Mean nearest-neighbour distance and surface energy for a set of films with (0001) faces

The following table gathers calculated mean nearest-neighbour distance and surface energy for 11 films with (0001) faces. The calculations were performed in LAMMPS 22 Jul 2025 at the EAM level.

```
crystal       crystal structure    film  mean nearest-neighbour distance (Å)  surface energy (J/m²)
Co(0001)               P6_3/mmc   4.0 Å                               2.5012                   3.06
WMo3(0001)                 R-3m   3.7 Å                               2.5859                   2.86
Re(0001)               P6_3/mmc   4.5 Å                               2.6807                   2.22
Ni(0001)                    hcp  16.3 Å                               2.4823                   1.43
Al3Ni2(0001)              P-3m1  14.7 Å                               2.4305                   1.36
Ti(0001)                    hcp   9.3 Å                               2.9113                   1.28
Cu(0001)                    hcp   8.4 Å                               2.5259                   1.22
Al(0001)                    hcp   9.4 Å                               2.8180                   0.84
Au(0001)               P6_3/mmc  16.8 Å                               2.8363                   0.78
Ag(0001)                   R-3m   4.7 Å                               2.8432                   0.61
Mg(0001)                    hcp   7.7 Å                               3.1398                   0.36
```

There is a general tendency for the surface energy to be lower in those crystals whose mean nearest-neighbour distance is larger. Compare WMo3(0001) with Al3Ni2(0001): the mean nearest-neighbour distance is larger for WMo3(0001) (2.5859 Å, against 2.4305 Å), whereas the surface energy is higher (2.86 J/m², against 1.36 J/m²). With mean nearest-neighbour distances of 2.5012 Å and 2.5259 Å, Co(0001) and Cu(0001) are hardly distinguishable in this respect, yet the surface energy is 3.06 J/m² for the one and 1.22 J/m² for the other. Of the crystals in the table, Co(0001) has the highest surface energy, at 3.06 J/m², and Mg(0001) the lowest, at 0.36 J/m².